Computed Debye temperature, bulk modulus and minimum optical phonon frequency of crystals of space group R32

Each row of the table is one of 15 crystals of space group R32. The columns hold Debye temperature, bulk modulus and minimum optical phonon frequency, and these were computed in the unnamed code with r2SCAN.

| crystal | elastic Debye temperature (K) | bulk modulus (GPa) | min. optical phonon at Γ (cm⁻¹) |
|---|---|---|---|
| In4Se3S3 | 237 | 74 | 53.62 |
| Ta3Al2W3 | 332 | 220 | 57.78 |
| Nb3Al2W3 | 370 | 211 | 58.64 |
| Ti3Ta3Al2 | 314 | 147 | 72.72 |
| Ti3Al2W3 | 357 | 181 | 74.36 |
| CdSnO3 | 390 | 161 | 82.47 |
| Ti3W5 | 242 | 229 | 90.88 |
| ZnSnO3 | 447 | 179 | 96.03 |
| Ti3Al2Mo3 | 417 | 168 | 102.03 |
| YTlO3 | 324 | 141 | 103.14 |
| W5Mo3 | 375 | 297 | 107.53 |
| YAlO3 | 610 | 188 | 124.51 |
| YInO3 | 451 | 161 | 138.03 |
| AlInO3 | 610 | 213 | 155.09 |
| Ta2NbN3 | 660 | 351 | 219.93 |

The highest minimum optical phonon frequency in this set belongs to Ta2NbN3, and the lowest minimum optical phonon frequency belongs to In4Se3S3. Their values are 219.93 cm⁻¹ and 53.62 cm⁻¹. For most crystals here, the Debye temperature and the minimum optical phonon frequency change in the same direction. A higher Debye temperature usually comes with a higher minimum optical phonon frequency. Not every pair fits. Compare Nb3Al2W3 (Debye temperature 370 K, minimum optical phonon frequency 58.64 cm⁻¹) with Ti3W5 (Debye temperature 242 K, minimum optical phonon frequency 90.88 cm⁻¹). The Debye temperature is higher for Nb3Al2W3, and yet the minimum optical phonon frequency is lower. A further exception comes from CdSnO3 and YTlO3. Here CdSnO3 has a higher Debye temperature of 390 K, while YTlO3 has 324 K. Even so, the minimum optical phonon frequency of CdSnO3 is lower: 82.47 cm⁻¹ against 103.14 cm⁻¹.